Calculations with PET-OMat-S in UPET give the mean nearest-neighbour distance, formation energy and density of 6 crystals that contain antimony. The table collects the results.

\begin{tabular}{lrrrr}
\hline
crystal & structure & mean nearest-neighbour distance (Å) & formation energy (eV/atom) & density (g/cm³) \\
\hline
Al2Ga3Sb3P2 & Cm & 2.49 & -0.25 & 4.410 \\
Ga5Sb2As2P & R3m & 2.50 & -0.22 & 5.001 \\
AlGa3SbAs3 & Pm & 2.51 & -0.29 & 4.779 \\
Ga3BiSbP & P3m1 & 2.56 & -0.08 & 5.633 \\
In3Sb2P & P3m1 & 2.73 & -0.11 & 5.177 \\
AlIn5Sb6 & P3m1 & 2.83 & -0.11 & 5.200 \\
\hline
\end{tabular}

Of all entries, Ga3BiSbP has the highest formation energy (−0.08 eV/atom). At the other end stands AlGa3SbAs3, with −0.29 eV/atom. Crystals with a higher formation energy tend to have a higher density as well. The rule is not strict. Compare Al2Ga3Sb3P2 and AlGa3SbAs3. The formation energy of Al2Ga3Sb3P2 is higher, at −0.25 eV/atom against −0.29 eV/atom. Yet its density is lower: 4.410 g/cm³ against 4.779 g/cm³. The mean formation energy is −0.22 eV/atom among the 3 crystals that contain aluminium. It is −0.14 eV/atom among all other entries.